Listed here are 6 crystals of space group Pm-3m that contain nitrogen together with their formation energy, density and lattice parameter a, which were obtained from PBEsol calculations in VASP. The column of mean atomic masses is derived from the formulas rather than computed.

| crystal | formation energy (eV/atom) | mean atomic mass (u) | density (g/cm³) | a (Å) |
|---|---|---|---|---|
| Zr3HfN4 | −1.97 | 63.52 | 9.025 | 4.5387 |
| LaY3N4 | −1.70 | 57.71 | 6.262 | 4.9653 |
| Zn3GaN | 0.34 | 55.97 | 6.598 | 4.1298 |
| Nb4C3N | −0.78 | 52.71 | 8.048 | 4.4310 |
| Sc3GaN4 | −1.55 | 32.58 | 4.979 | 4.4296 |
| TiN | −0.85 | 30.94 | 4.514 | 4.0872 |

Of all entries, TiN has the smallest lattice parameter a at 4.0872 Å, whereas LaY3N4 reaches 4.9653 Å, the largest lattice parameter a listed. Moving to entries with a higher mean atomic mass, one usually finds that the lattice parameter a is larger as well. Compared with LaY3N4, Zr3HfN4 has a higher mean atomic mass (63.52 u vs. 57.71 u) and still a smaller lattice parameter a (4.5387 Å vs. 4.9653 Å), contrary to the trend.